The data set covers 9 crystals that contain sulfur. For each crystal it gives mean nearest-neighbour distance and band gap, calculated with r2SCAN+rVV10 using the unnamed code.

| crystal | structure | mean nearest-neighbour distance (Å) | band gap (eV) |
|---|---|---|---|
| CdSnS2 | P4mm | 2.62 | 0.0 |
| HgSO4 | Pmn2_1 | 1.61 | 2.0 |
| SnPbTeS | R3m | 2.87 | 0.5 |
| Ge4TeSeSO | Pm | 2.32 | 0.6 |
| InAgS2 | Pna2_1 | 2.48 | 0.9 |
| W3Te4S2 | P1 | 2.55 | 1.0 |
| K5AgS3 | P-62m | 2.87 | 1.5 |
| ReTeS | R3m | 2.49 | 0.0 |
| CrReS6 | P4/m | 2.16 | 0.0 |

In this table, band gap and mean nearest-neighbour distance show no clear relation.